## Crystals of space group R-3m: calculated density and volume per atom

Below are density and volume per atom of 9 crystals of space group R-3m. They come from PBE calculations run in VASP 6.6.1. The mean atomic mass comes directly from the formula, not from the calculations.

| crystal | density (g/cm³) | mean atomic mass (u) | volume per atom (Å³) |
|---|---|---|---|
| Rb2H3 | 1.90 | 35 | 30.4 |
| Al3Cl | 2.37 | 29 | 20.4 |
| Ca2Al2O3 | 2.87 | 26 | 15.1 |
| Si2P3 | 2.89 | 30 | 17.1 |
| MgSiC2 | 3.15 | 19 | 10.1 |
| Be2Rh | 6.25 | 40 | 10.7 |
| Ta3WN2 | 9.32 | 126 | 22.4 |
| Au2I | 11.39 | 174 | 25.3 |
| Tl2Os | 13.79 | 200 | 24.0 |

- The volume per atom ranges from 10.1 Å³ for MgSiC2 to 30.4 Å³ for Rb2H3.
- The mean atomic mass and the volume per atom tend to rise together.
- Be2Rh and Al3Cl go against the tendency. The mean atomic mass is higher for Be2Rh, at 40 u against 29 u. Its volume per atom is still smaller, at 10.7 Å³ against 20.4 Å³.